# Computed mean nearest-neighbour distances of crystals that contain tungsten

In this experiment 9 crystals that contain tungsten were calculated with rev-vdW-DF2 in Quantum ESPRESSO 7.5, and their mean nearest-neighbour distances are set out below. Only the mean atomic mass is not a computed value. It is given by the formula of each crystal.

| crystal | mean nearest-neighbour distance (Å) | mean atomic mass (u) |
|---|---|---|
| Ti2ReWS8 (Pmm2) | 2.4002 | 60 |
| TaNbW2S8 (P-6m2) | 2.4458 | 75 |
| NbWTeS3 (P3m1) | 2.5049 | 83 |
| W2Se3S (Pm) | 2.4806 | 106 |
| ReW2MoSe8 (Pmm2) | 2.5297 | 107 |
| WAs2 (I4/mmm) | 2.6758 | 111 |
| WMoTe3S (P3m1) | 2.6416 | 116 |
| W4Te3Se5 (P3m1) | 2.5995 | 126 |
| WBiF (P-6m2) | 2.6434 | 137 |

On the whole, the mean nearest-neighbour distance is larger where the mean atomic mass is higher. A departure from this is found for W4Te3Se5 and WAs2. Although the mean atomic mass of W4Te3Se5 is higher (126 u versus 111 u), its mean nearest-neighbour distance is smaller (2.5995 Å versus 2.6758 Å). Of the crystals in the table, WAs2 has the largest mean nearest-neighbour distance, at 2.6758 Å, and Ti2ReWS8 the smallest, at 2.4002 Å.